For 7 crystals that contain oxygen, the effective electron mass, density and mean nearest-neighbour distance were calculated with AM05. The calculations were done in VASP. The table shows the results. The mean atomic mass column was not calculated. It comes from the formula of each crystal.

```
crystal  structure  electron mass (mₑ)  density (g/cm³)  mean atomic mass (u)  mean nearest-neighbour distance (Å)
Be4Se3O      P-43m                0.38            4.290                    36                                 1.94
Rb2PbO3       Cmcm                0.44            5.690                    71                                 2.33
BaTiO3        P4mm                0.60            6.068                    47                                 2.08
LiBiO3        R-3c                0.57            7.184                    53                                 1.96
K2PbO3        Cmcm                0.46            4.818                    56                                 2.27
BaTiO3         R3m                1.22            5.957                    47                                 2.05
Be4SO3       P-43m                0.45            2.803                    15                                 1.75
```

The table spans values of the effective electron mass from 0.38 mₑ to 1.22 mₑ. The top value is found for BaTiO3 (R3m). The bottom value is found for Be4Se3O. When the effective electron mass is larger, the density is usually higher too. One exception can be seen when BaTiO3 (R3m) is compared with LiBiO3. BaTiO3 (R3m) has the larger effective electron mass, 1.22 mₑ against 0.57 mₑ. But its density is lower, 5.957 g/cm³ against 7.184 g/cm³.